**The Poisson's ratio and electron mean free path at 300 K of crystals of space group P4/mmm**

The table below lists the Poisson's ratio and electron mean free path at 300 K of 10 crystals of space group P4/mmm, all calculated with PBEsol in the unnamed code.

| crystal | Poisson's ratio | electron mean free path at 300 K (nm) |
|---|---|---|
| ZrHfSiB | 0.2824 | 11.19 |
| CaCuO2 | 0.2751 | 30.65 |
| ZrVB2 | 0.2532 | 10.23 |
| Y3Zn2Pd | 0.2893 | 3.96 |
| AlRh2W | 0.2613 | 23.29 |
| AuPdSn4 | 0.4517 | 7.50 |
| AgRh3 | 0.2926 | 9.59 |
| HfTaC2 | 0.2079 | 6.98 |
| InNiCu2 | 0.3465 | 11.27 |
| TaAl2Cu | 0.2467 | 21.32 |

No crystal in the table exceeds the electron mean free path at 300 K of CaCuO2, at 30.65 nm, and none falls below that of Y3Zn2Pd, at 3.96 nm. In this set, the Poisson's ratio does not follow the electron mean free path at 300 K in any obvious way. The 3 crystals that contain copper have a mean electron mean free path at 300 K of 21.08 nm, compared with 10.39 nm for the rest.